## Crystals that contain scandium: computed band gap and volume per atom

Collected here are the band gap and volume per atom of 9 crystals that contain scandium, as obtained from PBEsol calculations in VASP 6.6.1. As for the mean atomic mass, it follows from the formula rather than from the calculations.

| crystal | band gap (eV) | mean atomic mass (u) | volume per atom (Å³) |
|---|---|---|---|
| Sc3AgIr2 (P-3m1) | 0.00 | 105 | 17.103 |
| ScNbBr2N2 (P-6m2) | 0.00 | 54 | 17.837 |
| ScHg2Se3F (P-6m2) | 0.00 | 100 | 19.768 |
| ScTaSiGe (Pmc2_1) | 0.00 | 82 | 16.419 |
| ScIn2N3 (Immm) | 0.83 | 53 | 12.153 |
| ScTa2AgO7 (P4/mmm) | 1.43 | 57 | 13.771 |
| Sc2GaInN4 (Pmm2) | 1.55 | 41 | 11.159 |
| Ba2ScTaO6 (Fm-3m) | 3.02 | 60 | 13.880 |
| Y2ScInO6 (R3) | 3.81 | 43 | 13.095 |

ScTa2AgO7 and Ba2ScTaO6 have nearly the same volume per atom, 13.771 Å³ and 13.880 Å³, but clearly different band gap, 1.43 eV and 3.02 eV. On the whole, a larger volume per atom goes with a smaller band gap in this table. Ba2ScTaO6 and ScIn2N3 run against this tendency: the volume per atom of Ba2ScTaO6 is larger (13.880 Å³ against 12.153 Å³), yet its band gap is larger (3.02 eV against 0.83 eV). Another counterexample is provided by Y2ScInO6 and Sc2GaInN4. With 13.095 Å³, Y2ScInO6 has a larger volume per atom than Sc2GaInN4, which has 11.159 Å³, but the band gap of Y2ScInO6, 3.81 eV, is larger than that of Sc2GaInN4, 1.55 eV. Averaged over the 3 crystals that contain oxygen, the band gap is 2.75 eV. For the remaining crystals the mean is 0.40 eV.